## Crystals of space group I4/mmm that contain oxygen compared by median optical transition energy, extinction coefficient at 193 nm and refractive index at 193 nm

For a first look at crystals of space group I4/mmm that contain oxygen, the table shows the median optical transition energy, extinction coefficient at 193 nm and refractive index at 193 nm of 6 of them, as calculated with r2SCAN (shifted to the HSE06 gap) in VASP.

```
crystal     median optical transition energy (eV)  extinction coefficient at 193 nm  refractive index at 193 nm
Ta2PbBi2O9                                  7.491                             1.797                         2.9
Ba3In2O6                                    9.222                             0.386                         2.3
BaTa2Bi2O9                                  7.967                             1.405                         2.9
Ti3Bi4O12                                   7.083                             1.882                         2.6
Ba3PdO4                                     8.581                             1.044                         2.1
CaTa2Bi2O9                                  7.965                             1.371                         2.9
```

The highest extinction coefficient at 193 nm belongs to Ti3Bi4O12 (1.882), and the lowest to Ba3In2O6 (0.386). The median optical transition energy and the extinction coefficient at 193 nm tend to move in opposite directions: where the median optical transition energy is higher, the extinction coefficient at 193 nm is mostly lower. Here is one case that does not fit: the median optical transition energy is 7.967 eV for BaTa2Bi2O9 and 7.965 eV for CaTa2Bi2O9, while the extinction coefficient at 193 nm is 1.405 for BaTa2Bi2O9 and 1.371 for CaTa2Bi2O9, so BaTa2Bi2O9 has the higher extinction coefficient at 193 nm of the two. If you take only the 3 crystals that contain barium, their extinction coefficient at 193 nm averages 0.945, compared with 1.683 for the rest.